Calculated volume per atom, density of states near the Fermi level and density for crystals of two elements

This table lists the volume per atom, density of states near the Fermi level and density of 9 crystals of two elements, calculated with WC in SIESTA 5.4.2. The column of mean atomic mass is computed from composition, not from the calculations.

```
crystal               volume per atom (Å³)  DOS within 0.2 eV of the Fermi level (states/eV per atom)  density (g/cm³)  mean atomic mass (u)
Re3B (Cmcm)                           12.3                                                      0.559           19.174                 142.4
FePt3 (Cu3Au type)                    14.5                                                      1.061           18.414                 160.3
W6Mo (C2/m)                           15.8                                                      0.489           18.052                 171.3
Fe3Au (Cu3Au type)                    13.0                                                      0.995           11.650                  91.1
WSi2 (P6/mmm)                         14.0                                                      0.429            9.514                  80.0
Al2Au (antifluorite)                  18.4                                                      0.301            7.541                  83.6
VC (WC type)                           9.2                                                      0.727            5.707                  31.5
RuS2 (rutile)                         17.2                                                      0.394            5.316                  55.1
Mg2Pb (antifluorite)                  27.0                                                      0.077            5.243                  85.3
```

As a tendency, the density of states near the Fermi level is lower for crystals whose volume per atom is larger. The tendency does not hold for FePt3 and Re3B. Although the volume per atom of FePt3 is larger (14.5 Å³ compared with 12.3 Å³), its density of states near the Fermi level, 1.061 states/eV per atom, is higher than that of Re3B, 0.559 states/eV per atom.